Each row of the table is one of 8 crystals of space group Cmmm. The formation energy and mean nearest-neighbour distance are given for each. The calculations used PBEsol and were run in SIESTA.

\begin{tabular}{lrr}
\hline
crystal & formation energy (eV/atom) & mean nearest-neighbour distance (Å) \\
\hline
Al3Ag & -0.0309 & 2.8424 \\
Zr3HfS8 & -1.4561 & 2.6206 \\
HfSnSe4 & -0.6875 & 2.6486 \\
Nb3Pd & -0.1808 & 2.7514 \\
In3Sn & -0.0037 & 3.2957 \\
VCoO4 & -1.8544 & 1.8648 \\
SrCaCu4Si4 & -0.4327 & 2.5403 \\
SrLaCuO4 & -2.5082 & 2.0998 \\
\hline
\end{tabular}

For In3Sn the mean nearest-neighbour distance is 3.2957 Å. No crystal in the table goes above that. For VCoO4 it is 1.8648 Å, and none goes below. Now compare mean nearest-neighbour distance and formation energy. Crystals with a larger mean nearest-neighbour distance mostly have a higher formation energy as well. This is a tendency, not a strict rule. Not every pair follows the trend. For Zr3HfS8 the mean nearest-neighbour distance is 2.6206 Å and the formation energy is -1.4561 eV/atom. For SrCaCu4Si4 they are 2.5403 Å and -0.4327 eV/atom. So Zr3HfS8 has the larger mean nearest-neighbour distance, but its formation energy is lower.